Fermi velocity and density of states near the Fermi level of crystals that contain nitrogen

The table lists the Fermi velocity and density of states near the Fermi level of 16 crystals that contain nitrogen, calculated with LDA in FLEUR. The structures were relaxed beforehand with PBEsol. Unlike the other columns, the mean atomic mass follows directly from the formula.

```
crystal           mean atomic mass (u)  mean Fermi velocity (×10⁵ m/s)  DOS within 0.2 eV of the Fermi level (states/eV per atom)
ZrHfCN (R3m)                     73.93                           8.440                                                       0.24
HfMoCN (P3m1)                    75.11                           3.594                                                       0.35
Al2PN (R-3m)                     24.74                           8.242                                                       0.20
ZrMoN2 (P-3m1)                   53.80                           3.634                                                       0.31
PrN (rock salt)                  77.46                           0.635                                                       3.80
AlWN2 (P-3m1)                    59.71                           7.332                                                       0.23
TaMoN2 (P-3m1)                   76.23                           6.178                                                       0.39
ZrAlN2 (P-3m1)                   36.55                           7.071                                                       0.24
AlGaSbN (Pmm2)                   58.12                           7.538                                                       0.31
WMoN2 (P3m1)                     76.95                           3.729                                                       0.64
VAlN2 (P-4m2)                    26.48                           2.070                                                       0.77
Ti2N (CdI2 type)                 36.58                           2.070                                                       1.09
Zr2CN (R-3m)                     52.12                           8.167                                                       0.26
NbN (NiAs type)                  53.46                           4.735                                                       0.20
NbVCN (P3m1)                     42.47                           3.680                                                       0.51
ZrHfN2 (P-6m2)                   74.43                           4.793                                                       0.26
```

The Fermi velocity is highest for ZrHfCN (8.440 ×10⁵ m/s) and lowest for PrN (0.635 ×10⁵ m/s). Where the Fermi velocity is higher, the density of states near the Fermi level is mostly lower. AlGaSbN runs against this: its Fermi velocity is higher than that of NbN (7.538 ×10⁵ m/s against 4.735 ×10⁵ m/s), but its density of states near the Fermi level is higher (0.31 states/eV per atom against 0.20 states/eV per atom).